Crystals that contain boron and their volume per atom, formation energy, band gap and density

For each of 12 crystals that contain boron, the volume per atom, formation energy, band gap and density were calculated using rev-vdW-DF2 as implemented in Quantum ESPRESSO 7.5, and the results are collected in the following table.

```
crystal    structure  volume per atom (Å³)  formation energy (eV/atom)  band gap (eV)  density (g/cm³)
AlB5P6          Amm2                  17.2                        0.11           0.00            2.152
AlB3P2N2       P-6m2                  13.5                       -0.13           0.67            2.304
BN               R3m                   8.9                       -1.35           4.09            2.322
Al3B5N8           Pm                  10.7                       -0.98           2.17            2.390
AlB2N3          R-3c                  10.4                       -1.13           2.87            2.423
AlB3As2N2       Pmm2                  13.7                       -0.03           0.34            3.591
Al3B5As8        Pmm2                  21.1                        0.43           0.63            3.611
GaBN2           Pmm2                  11.4                       -0.49           2.25            3.965
InBPN          P-6m2                  17.6                        1.87           0.00            4.018
InB5As6         Amm2                  20.1                        0.59           0.00            4.268
Al3B5As8          Pm                  17.2                        0.12           0.00            4.444
AlInB2N4        P3m1                   9.2                       -0.04           0.00            4.936
```

In most cases, a crystal whose formation energy is higher has a band gap that is smaller. A comparison of Al3B5As8 (Pmm2) and AlInB2N4 runs against this tendency. Al3B5As8 (Pmm2) has the higher formation energy of the two (0.43 eV/atom against -0.04 eV/atom), while its band gap (0.63 eV) is larger than that of AlInB2N4 (0.00 eV).

No conclusion about the synthesis of these crystals can be drawn from calculations of this type, and some of the structures exist only on paper.